For 10 crystals of space group P2/m that contain oxygen, I calculated the density and volume per atom with PBE in SIESTA 5.4.2, and the results are in the table below. The mean atomic mass in the table is not a calculated result. It follows directly from the formula.

```
crystal        mean atomic mass (u)  density (g/cm³)  volume per atom (Å³)
TiTaV2O8                      38.22             5.85                  10.8
Mg2ZnGeO4                     31.33             4.75                  10.9
Ir2RuWO8                      66.45             9.98                  11.1
Ir3WO8                        74.04            11.07                  11.1
AlCd2AgO4                     52.96             7.06                  12.5
ZrHf3O8                       62.89             8.13                  12.9
GaCd4AgO6                     60.27             7.73                  12.9
ZnCd5O6                       60.29             7.68                  13.0
Ca5ZnO6                       30.15             3.72                  13.5
Sr4ZrHf2SnO12                 55.47             6.55                  14.1
```

There is a tendency for a higher density to come with a higher mean atomic mass. AlCd2AgO4 doesn't follow this. Its density is higher than that of Sr4ZrHf2SnO12 (7.06 g/cm³ against 6.55 g/cm³), yet its mean atomic mass, 52.96 u, is lower than the 55.47 u of Sr4ZrHf2SnO12. Volume per atom explains it: 14.1 Å³ for Sr4ZrHf2SnO12 against 12.5 Å³ for AlCd2AgO4. Dividing the heavier mean mass of Sr4ZrHf2SnO12 by that larger volume still leaves it with the lower density. The highest density belongs to Ir3WO8 (11.07 g/cm³), while Ca5ZnO6 has the lowest (3.72 g/cm³).